# Computed maximum zone-centre phonon frequency without LO shift, minimum optical phonon frequency and volume per atom for crystals of space group I4/mmm that contain aluminium

Below are the maximum zone-centre phonon frequency without LO shift, minimum optical phonon frequency and volume per atom for 11 crystals of space group I4/mmm that contain aluminium. I computed every value with PET-OMat-S in UPET.

| crystal | max. phonon at Γ, no LO shift (cm⁻¹) | min. optical phonon at Γ (cm⁻¹) | volume per atom (Å³) |
|---|---|---|---|
| AlCuPd2 | 265.37 | 112.4 | 13.932 |
| ZrAl8 | 295.93 | 105.9 | 17.145 |
| BaAl4 | 311.62 | 78.8 | 23.752 |
| AlCo2Cu2 | 318.73 | 163.2 | 11.548 |
| TiAl2W | 336.37 | 193.1 | 15.625 |
| SrAl4 | 353.87 | 79.5 | 22.329 |
| ThAl8Pd4 | 374.78 | 43.3 | 16.696 |
| EuAl4 | 379.51 | 86.0 | 21.272 |
| Al2Pt | 426.87 | 147.0 | 15.316 |
| Al2Ru | 433.37 | 238.1 | 14.009 |
| Al2Fe | 458.93 | 254.1 | 12.755 |

The volume per atom of BaAl4, 23.752 Å³, is the largest volume per atom here, while that of AlCo2Cu2, 11.548 Å³, is the smallest volume per atom. Crystals with a larger volume per atom mostly have a lower minimum optical phonon frequency, though not in every case. I note TiAl2W as an exception. Against AlCuPd2, it has the larger volume per atom (15.625 Å³ against 13.932 Å³), while its minimum optical phonon frequency is higher (193.1 cm⁻¹ against 112.4 cm⁻¹).